**Magnesium vacancies and their maximum shift of a host atom, outward shift of the neighbours and defect formation energy**

We calculated the maximum shift of a host atom, outward shift of the neighbours and defect formation energy of 10 magnesium vacancies with MACE-MPA-0 in MACE 0.3.16. The results are collected in the table below.

| crystal | crystal structure | defect | max. shift of a host atom (Å) | mean outward shift of neighbours (Å) | defect formation energy (eV) |
|---|---|---|---|---|---|
| MgAl2O4 | spinel | Mg vacancy, cell of 27 atoms | 0.12 | 0.103 | 8.7 |
| Mg5ZnO6 | C2/m | Mg vacancy (site 3 of 3), cell of 23 atoms | 0.13 | 0.115 | 7.1 |
| MgZn2O3 | I-4m2 | Mg vacancy, −2.4% biaxial strain in the (001) plane, cell of 29 atoms | 0.16 | 0.152 | 6.7 |
| Mg4TeSe3 | Cm | Mg vacancy (site 1 of 4), cell of 31 atoms | 0.32 | -0.125 | 3.1 |
| Mg2AgPt | P4/mmm | Mg vacancy, cell of 31 atoms | 0.10 | -0.038 | 1.9 |
| Mg14HfSn | Amm2 | Mg vacancy (site 5 of 7), cell of 31 atoms | 0.09 | -0.020 | 0.9 |
| Mg | R-3m | Mg vacancy (site 2 of 2), cell of 26 atoms | 0.03 | -0.017 | 0.8 |
| Mg14ZnAl | Amm2 | Mg vacancy (site 5 of 7), cell of 31 atoms | 0.28 | -0.042 | 0.8 |
| Mg2AsI | R3m | Mg vacancy (4-fold site), cell of 27 atoms | 0.30 | 0.299 | 0.7 |
| Mg3Sb2 | P-3m1 | Mg vacancy (6-fold site), cell of 44 atoms | 0.10 | 0.031 | 0.6 |

The defect formation energy does not follow the maximum shift of a host atom in any clear way for these crystals. Split the table in two groups. The 3 crystals that contain oxygen have a mean defect formation energy of 7.5 eV, and all others have a mean of 1.3 eV.

All defects here carry no charge. Their energies refer to atoms exchanged with the pure elements.